# Table of formation energy and net spin moment per atom outside the frozen 4f shells for crystals of space group Im-3m that contain cobalt

The table lists the formation energy and net spin moment per atom outside the frozen 4f shells of 16 crystals of space group Im-3m that contain cobalt. All values were calculated with PBE in VASP.

```
crystal       formation energy (eV/atom)  net moment per atom, without frozen 4f (μB)
Nd6Mg4Co12Pd                       0.005                                          0.4
Ho4Al12Co                         -0.471                                          0.0
Pr3Cd2Co6                          0.064                                          0.4
Er4CoSi12                         -0.283                                          0.0
Dy4CoRh6Si6                       -0.936                                          0.0
Er3Co6Si2                         -0.488                                          0.4
Dy3In2Co6                         -0.145                                          0.4
Er4Ga6Co7                         -0.372                                          0.1
Er3Al2Co6                         -0.363                                          0.4
Dy3Ga2Co6                         -0.328                                          0.4
Pr4Ga12Co                         -0.540                                          0.0
Sm3Zn2Co6                         -0.131                                          0.5
Tm3Co6Hg2                         -0.064                                          0.6
Tm4Al6Ga6Co                       -0.491                                          0.0
Ho4Ga12Co                         -0.547                                          0.0
Tb4Ga12Co                         -0.560                                          0.0
```

Among these crystals, the formation energy is highest for Pr3Cd2Co6 (0.064 eV/atom). It is lowest for Dy4CoRh6Si6 (-0.936 eV/atom). Crystals with a larger net spin moment per atom outside the frozen 4f shells mostly have a higher formation energy as well. Er3Co6Si2 and Er4CoSi12 form an exception. Er3Co6Si2 has the larger net spin moment per atom outside the frozen 4f shells of the two, with 0.4 μB against 0.0 μB. Its formation energy, however, is lower, with -0.488 eV/atom against -0.283 eV/atom. Another counterexample involves Sm3Zn2Co6 and Pr3Cd2Co6. Of the two, Sm3Zn2Co6 has the larger net spin moment per atom outside the frozen 4f shells: 0.5 μB, while Pr3Cd2Co6 has 0.4 μB. Still, Sm3Zn2Co6 has a formation energy of -0.131 eV/atom, which is lower than the 0.064 eV/atom of Pr3Cd2Co6. Consider the 3 crystals that contain silicon. Their formation energy has a mean of -0.569 eV/atom. The other crystals have a mean formation energy of -0.303 eV/atom.